Work function and mean nearest-neighbour distance of films that contain germanium

For 10 films that contain germanium the table gives work function and mean nearest-neighbour distance, each value calculated at the PBEsol level with VASP.

```
crystal,crystal structure,film,work function (eV),mean nearest-neighbour distance (Å)
SrPd2Ge2(100),I4/mmm,4.4 Å,3.753,2.5678
ZrGeSb(100),P4/nmm,5.7 Å,4.176,2.7987
GePbC(11-20),P-3m1,7.7 Å,4.318,2.0023
NiGe(100),Pnma,5.3 Å,4.532,2.3286
NiPdGe(100),P4/nmm,7.2 Å,4.707,2.3829
CoNiSiGe(100),P2_1,4.5 Å,4.760,2.3258
MgGeTeO2(100),–,"11 Å, Te at the surface",4.795,2.0678
Si2GeC(100),Pmn2_1,5.1 Å,4.869,1.9972
Si3GeC2(010),Cc,15.2 Å,4.889,1.9577
RuGeO4(010),Cmmm,12.7 Å,6.240,1.8848
```

If you run down the column, RuGeO4(010) has the largest work function at 6.240 eV, and SrPd2Ge2(100) has the smallest at 3.753 eV. On the whole, the larger the mean nearest-neighbour distance, the smaller the work function, as a rule rather than without fail. Compare NiPdGe(100) with GePbC(11-20). The mean nearest-neighbour distance is larger for NiPdGe(100) (2.3829 Å against 2.0023 Å), but the work function of NiPdGe(100) is larger (4.707 eV against 4.318 eV).